**Crystals that contain aluminium compared by band gaps**

For this comparison I took 16 crystals that contain aluminium and calculated their band gaps with PBE+D4, using VASP 6.6.1. Before these calculations, I had relaxed the crystal structures with PBE. No calculation lies behind the mean atomic mass. The formula fixes it.

| crystal | structure | mean atomic mass (u) | band gap (eV) |
|---|---|---|---|
| Al4SiC2 | R-3m | 22.9 | 0.000 |
| AlBSb2 | R3m | 70.3 | 0.000 |
| AlAu | P2_1/m | 112.0 | 0.000 |
| Sr2AlCdBi4 | I-4m2 | 143.8 | 0.000 |
| AlGa6InSb8 | F-43m | 95.9 | 0.000 |
| Al2CuAg | Imm2 | 56.3 | 0.000 |
| AlBP2 | R3m | 24.9 | 0.580 |
| Al2CuAgO4 | P-6m2 | 36.2 | 1.030 |
| AlAs | zinc blende | 51.0 | 1.501 |
| AlP | zinc blende | 29.0 | 1.628 |
| AlP | wurtzite | 29.0 | 1.960 |
| AlGaIn2O6 | R3 | 42.2 | 1.964 |
| Al2InN3 | Cmc2_1 | 35.1 | 2.161 |
| AlSbO4 | P3_121 | 35.5 | 2.641 |
| Al2O3 | C2/m | 20.4 | 4.503 |
| AlPO4 | P2_1 | 20.3 | 5.444 |

As a rule of thumb, the mean atomic mass and the band gap pull in opposite directions here: where the mean atomic mass is higher, the band gap tends to be smaller. AlGaIn2O6 and Al4SiC2 break the pattern. With 42.2 u, AlGaIn2O6 has the higher mean atomic mass (against 22.9 u for Al4SiC2), while its band gap of 1.964 eV is larger than the 0.000 eV of Al4SiC2. The 5 crystals that contain oxygen have a mean band gap of 3.116 eV, the others one of 0.712 eV.